The table below lists the basal-plane lattice thermal conductivity at 300 K and mean nearest-neighbour distance of 7 crystals with the rutile structure, all calculated with PBEsol in VASP.

```
crystal,basal-plane lattice thermal conductivity at 300 K (W/(m K)),mean nearest-neighbour distance (Å)
SiO2,65.92,1.7680
CaF2,6.55,2.2443
Na2O,6.42,2.2837
MgF2,16.78,1.9837
ZnF2,6.61,2.0279
HfO2,20.90,2.0757
SnO2,31.98,2.0673
```

The largest mean nearest-neighbour distance in the table belongs to Na2O (2.2837 Å), and the smallest to SiO2 (1.7680 Å). Crystals with a larger mean nearest-neighbour distance tend to have a lower basal-plane lattice thermal conductivity at 300 K, although the trend is not without exceptions. A case that does not fit is the comparison of HfO2 (mean nearest-neighbour distance 2.0757 Å, basal-plane lattice thermal conductivity at 300 K 20.90 W/(m K)) with ZnF2 (mean nearest-neighbour distance 2.0279 Å, basal-plane lattice thermal conductivity at 300 K 6.61 W/(m K)), where the larger mean nearest-neighbour distance is accompanied by a higher basal-plane lattice thermal conductivity at 300 K.